### Crystals of space group R-3m: minimum optical phonon frequency and formation energy

Below are minimum optical phonon frequency and formation energy of 9 crystals of space group R-3m. All values come from MACE-MPA-0 calculations in MACE 0.3.16.

```
crystal     min. optical phonon at Γ (cm⁻¹)  formation energy (eV/atom)
Ta6Cr7                                 62.2                     -0.0723
Mn2GaCo4Sn                            117.2                     -0.1813
FeCo6                                  54.4                      0.0376
Hf5SnN8                                26.9                     -1.3231
Hf5B4C                                 71.2                     -0.5349
Nb2Co3Ag                              -35.9                      0.1666
Al5In2                                 28.4                      0.1379
Zr5SnN8                                35.1                     -1.1506
Hf5CO4                                 53.0                     -2.1775
```

There is no evident relation between the formation energy and the minimum optical phonon frequency among the crystals listed. The highest minimum optical phonon frequency is found for Mn2GaCo4Sn and the lowest minimum optical phonon frequency for Nb2Co3Ag, at 117.2 cm⁻¹ and -35.9 cm⁻¹. Where the table gives a negative phonon frequency, the frequency is imaginary and the structure is not stable in this form.